**Calculated minimum direct gaps of crystals that contain germanium**

Calculations with LDA in PySCF 2.15.1 provide the minimum direct gaps of the 19 crystals that contain germanium shown in the table below. The crystal structures had been relaxed beforehand with r2SCAN+rVV10. The column of mean atomic mass is obtained from the formula of each crystal rather than from the calculations.

```
crystal      structure  mean atomic mass (u)  minimum direct gap (eV)
GeSb2Se4           R3m                 90.29                     0.34
Ge4Te3Se        Pmc2_1                 94.04                     0.39
Ge2Sb2Te5        P-3m1                114.09                     0.40
Ge2Sb2S5         P-3m1                 61.01                     0.41
GeBi2Se4           R3m                115.21                     0.48
Ge2BiSbTe5        P3m1                123.78                     0.51
InGe2SbTe5        P3m1                113.32                     0.61
Ge4SnTe4Se         R3m                 99.86                     0.61
ScGeBi3Se7        P3m1                108.11                     0.63
Ge2TeSe         Pmc2_1                 87.96                     0.70
SiGe4C3           Pmm2                 44.33                     0.76
ScGeBi3Te7        P3m1                136.48                     0.79
GeSnS4           P-3m1                 53.26                     1.07
GeH4              C2/c                 15.33                     1.25
GeS               P3m1                 52.34                     1.53
GeO             P4/nmm                 44.31                     1.67
GeSnO2            P4mm                 55.83                     1.88
GeSnO4           P-3m1                 42.56                     1.90
GeH4        P2_12_12_1                 15.33                     6.95
```

Of the crystals listed, GeH4 (P2_12_12_1) has the largest minimum direct gap, at 6.95 eV, and GeSb2Se4 the smallest minimum direct gap, at 0.34 eV. The mean atomic mass and the minimum direct gap move in opposite directions in most cases, though not in every pair of crystals. ScGeBi3Te7 departs from this trend. Its mean atomic mass is higher than that of GeSb2Se4 (136.48 u against 90.29 u), yet its minimum direct gap is larger (0.79 eV against 0.34 eV). A similar exception is presented by ScGeBi3Se7 and Ge2Sb2S5. Of the two, ScGeBi3Se7 has the higher mean atomic mass (108.11 u and 61.01 u, respectively), while its minimum direct gap of 0.63 eV is nonetheless larger than the value of 0.41 eV obtained for Ge2Sb2S5.